**Transverse speed of sound, mean nearest-neighbour distance, elastic constant C11 and bulk modulus for a set of crystals of three elements**

The table below lists the transverse speed of sound, mean nearest-neighbour distance, elastic constant C11 and bulk modulus of 9 crystals of three elements, all of which were calculated with GFN1-xTB in tblite.

```
crystal,structure,transverse speed of sound (km/s),mean nearest-neighbour distance (Å),C11 (GPa),bulk modulus (GPa)
Ga2InAs3,P3m1,2.08,2.482,92.30,59.2
Al4AsP3,P-43m,3.66,2.398,101.15,69.7
GaIn6P7,R3m,2.43,2.545,106.76,68.8
Si3Ge4Sn,P-43m,2.74,2.481,107.28,74.7
AlInP2,P3m1,2.85,2.437,110.39,68.5
AlIn5P6,P-4m2,2.51,2.533,110.43,69.1
GaInP2,R3m,2.77,2.452,116.40,70.7
TiSi3C4,P-4m2,5.09,1.920,362.68,184.8
HfV3C4,Pm-3m,3.72,2.125,493.78,228.4
```

- Of all the entries, HfV3C4 shows the highest elastic constant C11, namely 493.78 GPa, and Ga2InAs3 the lowest, namely 92.30 GPa.
- On the whole, crystals with a higher bulk modulus also tend to have a higher elastic constant C11, although the trend is not without exceptions.
- Against this trend, Al4AsP3 combines a higher bulk modulus than AlInP2 (69.7 GPa versus 68.5 GPa) with an elastic constant C11 that is lower (101.15 GPa versus 110.39 GPa).